**A survey of surface energy and mean nearest-neighbour distance in films that contain cobalt**

Listed below are 15 films that contain cobalt together with their surface energy and mean nearest-neighbour distance, as calculated with PET-OMat-S in UPET.

```
crystal,crystal structure,film,surface energy (J/m²),mean nearest-neighbour distance (Å)
MnFe2Co2(001),C2/m,4.5 Å,2.75,2.38
Co4Ir(001),C2/m,10.7 Å,2.70,2.46
VCo2MoSi2(100),Pmn2_1,3.5 Å,2.60,2.34
CoNi(10-10),R-3m,5.6 Å,2.45,2.41
MnCo2Si(110),Heusler,3.9 Å,2.17,2.38
CoCu2Ru(11-20),P3m1,5.1 Å,2.10,2.44
NbAlCoRu(110),P4mm,8.7 Å,1.94,2.53
FeCoSi4(11-20),R-3m,7.6 Å,1.54,2.32
CoNiSi4(100),Pmmn,5.7 Å,1.52,2.31
LaCo2Ge2(100),I4/mmm,8.0 Å,1.28,2.46
CoAs2(010),P2_1/c,11.6 Å,1.08,2.31
CoSi2(110),P4/mmm,9.5 Å,1.04,2.29
InCo(110),CsCl type,4.3 Å,1.00,2.67
CoAsP(100),P2_1,15.6 Å,0.84,2.26
Al7Co(110),P2/m,12.1 Å,0.73,2.58
```

In this set, no crystal exceeds MnFe2Co2(001) in surface energy (2.75 J/m²), and none falls below Al7Co(110) (0.73 J/m²). The surface energy does not follow the mean nearest-neighbour distance in any recognisable way across this set.